Elastic constant C44 and lattice parameter a for crystals with the fluorite structure

Calculated values of elastic constant C44 and lattice parameter a for 11 crystals with the fluorite structure follow. Method: PET-OMAD-S. Program: UPET.

| crystal | C44 (GPa) | a (Å) |
|---|---|---|
| HgF2 | 1.00 | 5.53 |
| SiGe2 | 2.57 | 6.12 |
| SrI2 | 3.59 | 7.90 |
| SrBr2 | 6.14 | 7.30 |
| NiCu2 | 9.04 | 5.40 |
| TiAl2 | 17.14 | 6.15 |
| PbF2 | 17.90 | 5.90 |
| CdF2 | 18.52 | 5.39 |
| NbH2 | 26.24 | 4.52 |
| VH2 | 55.49 | 4.16 |
| LuH2 | 100.30 | 4.97 |

A higher elastic constant C44 mostly goes with a smaller lattice parameter a in this table. SrBr2 runs against this: its elastic constant C44 is higher than that of HgF2 (6.14 GPa against 1.00 GPa), yet its lattice parameter a is larger (7.30 Å against 5.53 Å). Averaged over the 3 crystals that contain hydrogen, the elastic constant C44 is 60.68 GPa. Averaged over the others, it is 9.49 GPa.